Collected below are the bulk modulus, mean nearest-neighbour distance and Poisson's ratio of 8 crystals of two elements, obtained from RPBE+D3 calculations carried out with GPAW.

| crystal | structure | bulk modulus (GPa) | mean nearest-neighbour distance (Å) | Poisson's ratio |
|---|---|---|---|---|
| GaAs | zinc blende | 66.1 | 2.485 | 0.245 |
| GaSb | zinc blende | 48.1 | 2.678 | 0.247 |
| GaP | zinc blende | 81.5 | 2.392 | 0.249 |
| AlAs | zinc blende | 71.2 | 2.471 | 0.262 |
| AlSb | zinc blende | 52.9 | 2.680 | 0.262 |
| GaN | zinc blende | 180.3 | 1.988 | 0.280 |
| InP | wurtzite | 60.4 | 2.567 | 0.286 |
| CdTe | wurtzite | 33.9 | 2.840 | 0.363 |

The mean nearest-neighbour distance gives little indication of the Poisson's ratio here. Within this set, CdTe shows the highest Poisson's ratio and GaAs the lowest. The series GaN 0.280, GaP 0.249, GaAs 0.245, GaSb 0.247 descends one group of the periodic table, yet the Poisson's ratio neither rises nor falls steadily along it.